# Calculated formation energy, volume per atom, maximum zone-centre phonon frequency without LO shift and minimum optical phonon frequency for crystals that contain scandium

Calculations with MACE-MPA-0 in MACE give the formation energy, volume per atom, maximum zone-centre phonon frequency without LO shift and minimum optical phonon frequency of the 9 crystals that contain scandium shown in the table.

```
crystal,formation energy (eV/atom),volume per atom (Å³),"max. phonon at Γ, no LO shift (cm⁻¹)",min. optical phonon at Γ (cm⁻¹)
Sc2GaAuGe2 (Pmm2),-0.55,18.7,226.9,41.8
La5ScO9 (R3),-3.58,16.2,579.2,78.4
ScAlCu2O4 (P2/m),-2.31,11.7,691.4,91.3
Sc2AlCo (P4/mmm),-0.42,17.2,258.9,142.5
ScCdS2Cl (P2/m),-1.16,24.6,368.8,-95.7
Y2ScTaO7 (Cmmm),-3.39,13.4,789.8,-217.5
ScGeSbS4 (I-4m2),-0.73,22.3,262.9,-161.1
La2ScBiO6 (Fm-3m),-2.59,15.4,746.1,-288.0
Sc4GaInN6 (Pm),-1.24,11.4,612.4,93.4
```

Of all entries, Sc2AlCo has the highest formation energy (-0.42 eV/atom) and La5ScO9 the lowest (-3.58 eV/atom). As a rule, though not without exception, a crystal with a higher maximum zone-centre phonon frequency without LO shift has a lower formation energy. Compare ScAlCu2O4 and La5ScO9: the maximum zone-centre phonon frequency without LO shift is 691.4 cm⁻¹ for ScAlCu2O4 and 579.2 cm⁻¹ for La5ScO9, so ScAlCu2O4 has the higher maximum zone-centre phonon frequency without LO shift. Its formation energy, however, is higher: -2.31 eV/atom against -3.58 eV/atom. The 4 crystals that contain oxygen have a mean formation energy of -2.97 eV/atom. The others have a mean of -0.82 eV/atom. The table of phonon frequencies should be read with one convention in mind: a negative value marks an imaginary frequency. Where such a value occurs, the structure is not stable in this form.